Calculated Debye temperature and bulk modulus of crystals of space group Cc

The table below gives the Debye temperature and bulk modulus of 15 crystals of space group Cc, calculated with PET-OMat-S in UPET 0.3.1.

| crystal | elastic Debye temperature (K) | bulk modulus (GPa) |
|---|---|---|
| PdPt3Si4 | 322.34 | 167 |
| Si3GeC2 | 760.67 | 146 |
| Pd3PtSi3Ge | 333.60 | 144 |
| HfGe2N4 | 499.36 | 142 |
| Ni2BC | 420.71 | 131 |
| Li2VO3 | 753.38 | 105 |
| NbSnBi | 254.01 | 91 |
| NbAlBi | 259.99 | 86 |
| NbInBi | 229.12 | 76 |
| InCuSeS | 245.78 | 58 |
| AlGaInAs3 | 295.27 | 58 |
| Al3Sb2As | 308.21 | 54 |
| ZnCdHgTe3 | 163.41 | 36 |
| AlGaSe3 | 198.66 | 22 |
| Cs5KZnSe4 | 130.28 | 15 |

The highest Debye temperature in the table belongs to Si3GeC2, at 760.67 K, and the lowest to Cs5KZnSe4, at 130.28 K. On the whole, a higher bulk modulus goes with a higher Debye temperature. Compare PdPt3Si4 with Li2VO3: the bulk modulus is 167 GPa for PdPt3Si4 and 105 GPa for Li2VO3, so higher for PdPt3Si4, whereas the Debye temperature of PdPt3Si4, 322.34 K, is lower than that of Li2VO3, 753.38 K. The 3 crystals that contain germanium have a mean Debye temperature of 531.21 K, against 298.43 K for the rest.